## Crystals of space group Amm2 and their calculated density of states near the Fermi level and volume per atom

Calculated values of density of states near the Fermi level and volume per atom are given below for 15 crystals of space group Amm2. All were obtained with PBEsol using GPAW 26.7.0.

| crystal | DOS within 0.2 eV of the Fermi level (states/eV per atom) | volume per atom (Å³) |
|---|---|---|
| Ta2Nb3C2N3 | 0.488 | 10.9 |
| LiNi3Cu3Ge | 0.476 | 11.2 |
| Nb2Co5Ir | 0.875 | 12.2 |
| Si5C3 | 0.245 | 12.3 |
| Ni3Cu3Sn2 | 0.529 | 13.1 |
| IrRu4W | 0.823 | 13.8 |
| NiPd5Ge3 | 0.231 | 14.3 |
| Ti2AlSi3 | 0.356 | 14.4 |
| PdIr5SiGe2 | 0.924 | 14.4 |
| Pd3Pt3Si2Ge | 0.198 | 14.4 |
| Pd2Pt4Ge3 | 0.224 | 15.1 |
| Zr2HfAl3Ni3 | 0.458 | 15.5 |
| Cu3Au3Sn2 | 0.272 | 16.6 |
| GeSn | 0.383 | 22.6 |
| Ca2SnSb | 0.560 | 28.8 |

The highest density of states near the Fermi level in the table is found for PdIr5SiGe2 (0.924 states/eV per atom), the lowest for Pd3Pt3Si2Ge (0.198 states/eV per atom). No systematic connection is found between the density of states near the Fermi level and the volume per atom of the crystals listed. The mean density of states near the Fermi level amounts to 0.874 states/eV per atom among the 3 crystals that contain iridium and to 0.368 states/eV per atom among the rest.